Listed below are 11 crystals of space group P-42m together with their mean nearest-neighbour distance and Young's modulus. The values come from PET-OMat-S calculations performed in UPET.

| crystal | mean nearest-neighbour distance (Å) | Young's modulus (GPa) |
|---|---|---|
| In4Sb2AsP | 2.698 | 56 |
| YAlGa2N4 | 1.991 | 155 |
| LiCuS | 2.406 | 82 |
| Si14SnPb | 2.416 | 118 |
| Al4As2PN | 2.166 | 126 |
| Ga4Sb2AsP | 2.514 | 85 |
| In4As2PN | 2.406 | 73 |
| SiGe5C2 | 2.172 | 147 |
| Si5Sn2C | 2.199 | 84 |
| In4SbAs2P | 2.668 | 62 |
| Al4Sb2AsP | 2.509 | 86 |

- There is a general tendency for the Young's modulus to decrease as the mean nearest-neighbour distance increases, with some departures from it.
- The trend does not hold for Si14SnPb and Si5Sn2C. Although the mean nearest-neighbour distance of Si14SnPb is larger (2.416 Å compared with 2.199 Å), its Young's modulus of 118 GPa is higher than the 84 GPa of Si5Sn2C.
- A further exception is Ga4Sb2AsP compared with In4As2PN: the mean nearest-neighbour distance of Ga4Sb2AsP is larger (2.514 Å against 2.406 Å), yet its Young's modulus is higher (85 GPa against 73 GPa).
- Replacing one element by the next one down its group raises the mean nearest-neighbour distance at each step: Al4Sb2AsP 2.509 Å, Ga4Sb2AsP 2.514 Å, In4Sb2AsP 2.698 Å.